Calculations with PBEsol in GPAW supply the formation energy, density and mean nearest-neighbour distance of 13 crystals that contain germanium, and these values make up the table below. The mean atomic mass requires no calculation of the kind described above, since it is fixed by the formula. These calculations say nothing about whether all of the crystals can be made. Some are purely hypothetical and exist only on paper.

```
crystal             structure  mean atomic mass (u)  formation energy (eV/atom)  density (g/cm³)  mean nearest-neighbour distance (Å)
CsGeI3       cubic perovskite                117.25                       −1.03            4.807                                 3.18
YRh2Ge2                I4/mmm                 88.00                       −0.94            8.520                                 2.58
Pt2SiGe                P2_1/c                122.72                       −0.61           13.081                                 2.44
TiSiGe                   P2/c                 49.53                       −0.58            5.606                                 2.57
Li2GeTe3                 Imm2                 78.22                       −0.45            4.386                                 2.61
CaZn2Ge2               P4/nmm                 63.22                       −0.36            5.580                                 2.63
CuAgGeS3                   Cm                 56.70                       −0.30            4.755                                 2.28
Si5GeC6                  P3m1                 23.76                       −0.13            3.698                                 1.90
Si11Ge                   P3m1                 31.80                        0.01            2.596                                 2.36
SiGe3                     R3m                 61.49                        0.01            4.603                                 2.42
Si5Ge4Sn3C4                Pm                 52.19                        0.36            5.178                                 2.11
Si5Ge2PbC4                 R3                 45.08                        0.36            5.106                                 2.03
Ge6C5                    C2/m                 45.08                        1.07            6.474                                 2.12
```

- A higher formation energy is generally accompanied by a smaller mean nearest-neighbour distance in this table.
- Consider, as a counterexample, CaZn2Ge2 and Pt2SiGe. The formation energy is −0.36 eV/atom for CaZn2Ge2 and −0.61 eV/atom for Pt2SiGe, whereas the mean nearest-neighbour distance is 2.63 Å and 2.44 Å, so the mean nearest-neighbour distance of CaZn2Ge2 is larger despite its higher formation energy.
- A further exception should be recorded. Of Ge6C5 and Si5GeC6, it is Ge6C5 that has the higher formation energy (1.07 eV/atom, compared with −0.13 eV/atom for Si5GeC6). Nevertheless, its mean nearest-neighbour distance is larger, with 2.12 Å for Ge6C5 and 1.90 Å for Si5GeC6.
- The formation energy is highest for Ge6C5, which reaches 1.07 eV/atom, and lowest for CsGeI3, which has −1.03 eV/atom.
- Averaged over the 4 crystals that contain carbon, the formation energy is 0.42 eV/atom. For the remaining crystals the mean is −0.47 eV/atom.